**On the surface energy and mean nearest-neighbour distance of films that contain silver**

The table below lists the surface energy and mean nearest-neighbour distance of 13 films that contain silver, which I calculated with PET-MAD-S 1.6 in UPET.

| crystal | crystal structure | film | surface energy (J/m²) | mean nearest-neighbour distance (Å) |
|---|---|---|---|---|
| Ag2F(11-20) | CdI2 type | 7.6 Å | 0.8 | 2.42 |
| AgSbS(100) | Pnma | 18.5 Å | 0.2 | 2.46 |
| CuAgPdSn(100) | Pmn2_1 | 9.0 Å | 1.0 | 2.72 |
| AlAg(11-20) | R-3m | 10.2 Å | 1.1 | 2.74 |
| Al4Ag(100) | C2/m | 12.3 Å | 1.0 | 2.79 |
| TaAg(001) | P4/nmm | 18.1 Å | 4.5 | 2.80 |
| AgAu(11-20) | WC type | 4.3 Å | 1.1 | 2.81 |
| CdAg(11-20) | WC type | 6.0 Å | 0.8 | 2.81 |
| BaAgAs(11-20) | P6_3/mmc | 11.4 Å | 0.8 | 2.83 |
| ScAg(110) | CsCl type | 9.6 Å | 1.3 | 2.85 |
| AgAu4(001) | C2/m | 18.4 Å | 1.0 | 2.86 |
| ZrAg(110) | P4/nmm | 4.9 Å | 1.5 | 2.87 |
| CaAg(010) | Cmcm | 5.7 Å | 0.5 | 2.96 |

I can make out no clear relation between mean nearest-neighbour distance and surface energy in this table. At one end of the range in surface energy stands TaAg(001) with 4.5 J/m², at the other AgSbS(100) with 0.2 J/m². A near match in mean nearest-neighbour distance, 2.79 Å for Al4Ag(100) and 2.80 Å for TaAg(001), does not carry over to the surface energy, which is 1.0 J/m² and 4.5 J/m².